Table of mean nearest-neighbour distance and formation energy for crystals of four elements

Calculated mean nearest-neighbour distance and formation energy (method PBE, code unnamed) are tabulated for 7 crystals of four elements.

| crystal | structure | mean nearest-neighbour distance (Å) | formation energy (eV/atom) |
|---|---|---|---|
| SrIr2PbO6 | Pmn2_1 | 2.124 | -1.168 |
| Al2In3As3N2 | Cm | 2.207 | -0.218 |
| GaInAsN | I2_12_12_1 | 2.210 | 0.030 |
| Mn3Co3AsP2 | P-62m | 2.305 | -0.478 |
| Al7Ga2InP10 | Pm | 2.387 | -0.547 |
| Zr3V2Ru3Si | P-6 | 2.601 | -0.400 |
| RbZn2AsSe | I-4m2 | 2.611 | -0.449 |

The largest mean nearest-neighbour distance belongs to RbZn2AsSe and the smallest mean nearest-neighbour distance to SrIr2PbO6. In this set, knowing the formation energy gives no useful indication of the mean nearest-neighbour distance.